### Table of distance to the site's neighbours and change in volume per atom for point defects in crystals that contain scandium

The workflow computed distance to the site's neighbours and change in volume per atom for 10 point defects in crystals that contain scandium. It used MACE-MPA-0 as the method and MACE as the program. The results are collected in the following table.

| crystal | crystal structure | defect | mean distance to neighbours (Å) | change in volume (%) |
|---|---|---|---|---|
| ScOs2 | P6_3/mmc | Hf-doped, cell of 36 atoms | 3.09 | 0.0 |
| YSc3Al2N6 | Cm | 5.56% C | 2.28 | 0.6 |
| ScTaC2 | R-3m | S-doped, cell of 28 atoms | 2.44 | 2.5 |
| Sc2CdS4 | spinel | Cu-doped, cell of 28 atoms | 2.39 | -2.5 |
| La2ScInO6 | P2_1/c | Zr-doped, cell of 40 atoms | 2.12 | -0.2 |
| CaSc2SnO6 | R3 | Zn-doped, cell of 40 atoms | 2.33 | 0.3 |
| ScHF2 | P4/mmm | 6.25% O | 1.90 | 1.8 |
| ScAl2InO6 | R3 | Ge-doped, cell of 40 atoms | 1.95 | 0.5 |
| ScGa2InO6 | R3 | Sn-doped, cell of 40 atoms | 2.12 | 0.0 |
| Sc2InN3 | Immm | Ti-doped, cell of 30 atoms | 2.18 | -1.2 |

The change in volume per atom is largest for S-doped ScTaC2 (2.5 %) and smallest for Cu-doped Sc2CdS4 (-2.5 %). The distance to the site's neighbours does not follow the change in volume per atom in any clear way here.